### Density of states near the Fermi level and work function in films with (100) faces from calculations

Here, 12 films with (100) faces are listed with their density of states near the Fermi level and work function. Each value was computed with PBE+D3(BJ) in CP2K. A relaxation with PBE was done first. The calculations here use the resulting structures.

```
crystal,crystal structure,film,DOS within 0.2 eV of the Fermi level (states/eV per atom),work function (eV)
Ga3AsN2(100),I-4m2,5.3 Å,0.147,4.2
Si3GeC2(100),I-4m2,8.2 Å,0.187,4.6
AlAu(100),P2_1/m,12.8 Å,0.270,4.4
Au9HgSn2(100),C2,13.1 Å,0.301,4.7
Ag3Sn(100),Pmmn,7.3 Å,0.315,4.4
CuAuSn4Bi4(100),C2,9.9 Å,0.384,3.8
Cu2GeSe3(100),Imm2,6.1 Å,0.394,5.1
In4CuAg(100),I422,10.3 Å,0.493,3.8
CuSe2(100),Pnnm,12.7 Å,0.512,5.0
Na2Au3(100),Immm,4.8 Å,0.553,4.5
Li2Mg(100),Cmcm,7.3 Å,0.579,3.6
LaAl3Cu(100),I4mm,8.6 Å,0.596,3.9
```

There is no obvious pattern linking the density of states near the Fermi level to the work function in these data. Cu2GeSe3(100) has a work function of 5.1 eV. This is the largest work function in the table. Li2Mg(100) has the smallest work function, at 3.6 eV.